**Density of states near the Fermi level and density in crystals that contain scandium**

This table gives calculated density of states near the Fermi level and density of 9 crystals that contain scandium. The calculations were done with LDA in VASP 6.6.1.

| crystal | structure | DOS within 0.2 eV of the Fermi level (states/eV per atom) | density (g/cm³) |
|---|---|---|---|
| Sc3AuN | Pm-3m | 1.32 | 7.170 |
| La2ScFeSe6 | P4/mmm | 0.75 | 6.192 |
| ScCu | CsCl type | 0.67 | 5.633 |
| ScHgPd2 | Heusler | 0.60 | 11.504 |
| ScTaV2Re2 | Imm2 | 0.47 | 12.555 |
| ScCd3C | Pm-3m | 0.44 | 7.029 |
| ScAl | CsCl type | 0.39 | 3.291 |
| Sc2AlBi3 | P-6m2 | 0.38 | 7.894 |
| Ba2ScSbS6 | Fm-3m | 0.26 | 4.432 |

ScTaV2Re2 and ScAl mark the two ends of the range in density, with 12.555 g/cm³ and 3.291 g/cm³. Knowing the density of a crystal in this table says little about its density of states near the Fermi level.